The table below lists the calculated surface energy, mean nearest-neighbour distance and work function of 13 films with (0001) faces. All values were obtained with PBEsol in Quantum ESPRESSO 7.5.

```
crystal       crystal structure    film  surface energy (J/m²)  mean nearest-neighbour distance (Å)  work function (eV)
La(0001)               P6_3/mmc   5.9 Å                   0.78                                 3.48                 3.4
Li(0001)                    hcp   5.0 Å                   0.54                                 2.91                 3.4
Mg(0001)                    hcp  12.8 Å                   0.59                                 3.18                 3.7
Al3Cu2(0001)              P-3m1  10.0 Å                   1.41                                 2.48                 4.2
VSi2(0001)               P6_422  10.5 Å                   2.43                                 2.46                 4.2
Ge(0001)                    hcp   7.5 Å                   0.65                                 2.91                 4.4
WSi2(0001)               P6_222  11.0 Å                   2.20                                 2.50                 4.4
Te(0001)                 P3_121  10.0 Å                   0.50                                 2.81                 4.4
Hf(0001)                    hcp  12.5 Å                   1.88                                 3.00                 4.5
Zr3N2(0001)                R-3c  10.4 Å                   2.66                                 2.16                 4.5
Cu(0001)                    hcp   4.1 Å                   1.60                                 2.51                 4.9
Co(0001)                    hcp  15.9 Å                   2.53                                 2.41                 5.2
Pd(0001)                    hcp   6.8 Å                   1.61                                 2.72                 5.5
```

Crystals with a larger mean nearest-neighbour distance tend to have a lower surface energy. An exception is La(0001): its mean nearest-neighbour distance is larger than that of Te(0001) (3.48 Å against 2.81 Å), yet its surface energy is higher (0.78 J/m² against 0.50 J/m²). The largest mean nearest-neighbour distance in the table belongs to La(0001) (3.48 Å), and the smallest belongs to Zr3N2(0001) (2.16 Å).